Here we collect 13 crystals of three elements and their formation energy and mean nearest-neighbour distance. Every value was calculated with rev-vdW-DF2, using VASP 6.6.1.

| crystal | structure | formation energy (eV/atom) | mean nearest-neighbour distance (Å) |
|---|---|---|---|
| SnPbAs2 | R3m | 0.077 | 2.68 |
| CdSiP2 | R3m | 0.017 | 2.31 |
| B2SbN3 | P-3m1 | −0.001 | 1.72 |
| HgSnSe2 | P-6m2 | −0.085 | 2.71 |
| InB3N4 | Imm2 | −0.161 | 1.53 |
| GeSb2Se4 | I-4m2 | −0.172 | 2.82 |
| TaMoTe4 | P-6m2 | −0.275 | 2.77 |
| Pt3SnTe8 | C2/m | −0.315 | 2.75 |
| Pt3Te4Se2 | R3 | −0.365 | 2.64 |
| In8Se7S | Pm | −0.496 | 2.65 |
| V2InN | P6_3/mmc | −0.697 | 2.23 |
| Ta2PdS6 | C2/m | −0.986 | 2.41 |
| Ca2MgO3 | Immm | −3.052 | 2.25 |

For these crystals, knowing the formation energy tells you little about the mean nearest-neighbour distance. SnPbAs2 comes out with the highest formation energy, at 0.077 eV/atom, while Ca2MgO3 has the lowest formation energy, at −3.052 eV/atom.